We computed effective hole mass, band gap and density with PBEsol in VASP for 13 crystals that contain bromine, and the table gives the results.

```
crystal	structure	hole mass (mₑ)	band gap (eV)	density (g/cm³)
Cs2RbAsBr6	Fm-3m	1.0	2.85	3.860
Mg2AlTlBr8	Cmmm	0.5	0.97	4.402
CuAgBr2	R3m	0.4	0.35	5.523
ThPbI5Br	Cc	0.5	2.31	5.623
Cs3P2Br4Cl5	P1	1.0	1.72	3.726
K2BrClO6	R3m	2.1	4.34	2.905
InAgBr4	P2_1/c	1.0	0.68	5.278
ZnSnBr6	R-3	0.5	0.85	5.043
Cu2BrCl	P3m1	0.6	0.50	4.990
K4IBr2Cl	I4/mmm	0.8	3.81	3.142
Cs2GeSnI4Br2	Pmmm	0.3	0.92	4.663
Ca10As5Br4Cl	R-3m	0.5	1.29	3.463
Cs4I3Br	Im-3m	0.8	3.85	4.651
```

The density and the band gap tend to move in opposite directions: where the density is higher, the band gap is mostly smaller. The tendency does not hold for ThPbI5Br and Cu2BrCl. The density is 5.623 g/cm³ for ThPbI5Br and 4.990 g/cm³ for Cu2BrCl, while the band gap is 2.31 eV and 0.50 eV respectively, so the band gap of ThPbI5Br is larger. The 5 crystals that contain chlorine have a mean density of 3.645 g/cm³, and the others one of 4.880 g/cm³.

With PBEsol, calculated band gaps usually come out below the measured ones.